## A table of computed band gap, net spin moment per atom and effective electron mass for crystals of space group R3 that contain oxygen

We calculated the band gap, net spin moment per atom and effective electron mass of 6 crystals of space group R3 that contain oxygen with PBE. The runs were done in VASP 6.6.1. The table below collects the results. The mean atomic mass follows from the composition. It is not an output of the calculations.

| crystal | band gap (eV) | net moment per atom (μB) | electron mass (mₑ) | mean atomic mass (u) |
|---|---|---|---|---|
| Cr2InBiO6 | 0.88 | 0.60 | 2.205 | 52 |
| BaHfMn2O6 | 0.74 | 0.20 | 2.696 | 52 |
| Cr2BiAsO6 | 0.37 | 0.60 | 0.926 | 48 |
| GdGa3O6 | 2.43 | 0.70 | 0.272 | 46 |
| Cr2BiPO6 | 0.42 | 0.60 | 1.805 | 44 |
| Ti2MnCdO6 | 1.40 | 0.50 | 2.219 | 36 |

BaHfMn2O6 has the largest effective electron mass in the table, at 2.696 mₑ. GdGa3O6 has the smallest, at 0.272 mₑ. A larger net spin moment per atom usually goes with a smaller effective electron mass in this set.